For 10 point defects in crystals that contain germanium we list here the substitution energy and change in volume per atom, which were obtained from calculations with PET-OMat-S, carried out in UPET 0.3.1.

| crystal | crystal structure | defect | substitution energy (eV) | change in volume (%) |
|---|---|---|---|---|
| Si3GeO8 | C2 | Al-doped, cell of 24 atoms | 2.30 | 4.987 |
| Si2GeSn | Pmm2 | In-doped, cell of 24 atoms | 0.53 | 2.128 |
| Si3GeC2 | C222_1 | B-doped, cell of 24 atoms | 0.26 | 1.529 |
| SiGe | P2_1/m | Bi-doped, +2% biaxial strain in the (001) plane, cell of 32 atoms | 1.20 | 1.116 |
| CdGeP2 | R3m | In-doped, cell of 28 atoms | -0.48 | 0.861 |
| Si2Ge | Cm | Al-doped, cell of 24 atoms | 0.53 | 0.723 |
| SiGe6C | P3m1 | Ga-doped, cell of 32 atoms | 0.33 | 0.566 |
| CoGe | P2_13 | Fe-doped, cell of 32 atoms | 0.25 | 0.043 |
| MgGeN2 | P3m1 | Si-doped, cell of 36 atoms | -1.84 | -1.172 |
| SiGe2Sn | R3m | Ga-doped, cell of 28 atoms | -0.23 | -1.913 |

Among these crystals the substitution energy is highest for Al-doped Si3GeO8, at 2.30 eV, and lowest for Si-doped MgGeN2, at -1.84 eV. The substitution energy broadly follows the change in volume per atom, so that crystals whose change in volume per atom is larger tend to have a substitution energy that is higher too. Compare B-doped Si3GeC2 and Al-doped Si2Ge. Although the change in volume per atom of B-doped Si3GeC2 is larger (1.529 % against 0.723 %), its substitution energy (0.26 eV) is lower than the 0.53 eV of Al-doped Si2Ge. In-doped CdGeP2 and Ga-doped SiGe6C form another such case. The change in volume per atom of In-doped CdGeP2 (0.861 %) is larger than that of Ga-doped SiGe6C (0.566 %), and still the substitution energy of In-doped CdGeP2 is lower, at -0.48 eV compared with 0.33 eV. Averaged over the 7 crystals that contain silicon, the substitution energy comes to 0.70 eV, compared with -0.69 eV for the remainder. The defect energies assume neutral defects and atoms exchanged with the pure elements.